# Calculated band gaps of crystals that contain magnesium

For 10 crystals that contain magnesium, the band gaps given below were obtained from r2SCAN calculations carried out in VASP. The crystal structures used here had previously been relaxed with PBEsol. Unlike the other columns, the mean atomic mass is determined by the formula alone and was not calculated.

```
crystal       structure  band gap (eV)  mean atomic mass (u)
Mg4OsN4           P-43m            0.0                 38.16
MgCu7O8              Pm            0.0                 37.32
MgPdTe4          P2_1/c            0.0                106.85
MgCu2O3            Pmmn            0.0                 33.23
KMgSb            P6_3mc            1.0                 61.72
Mg2ZnHgSe2S2       Amm2            1.7                 67.08
MgAlGa3CdS8         R3m            1.9                 44.95
Mg3Zn2CdO6           P1            2.2                 34.34
MgGaInO4            R3m            2.7                 38.98
BaMgWMoO8           I-4            3.7                 47.45
```

A comparison of the band gap and mean atomic mass columns reveals no consistent trend.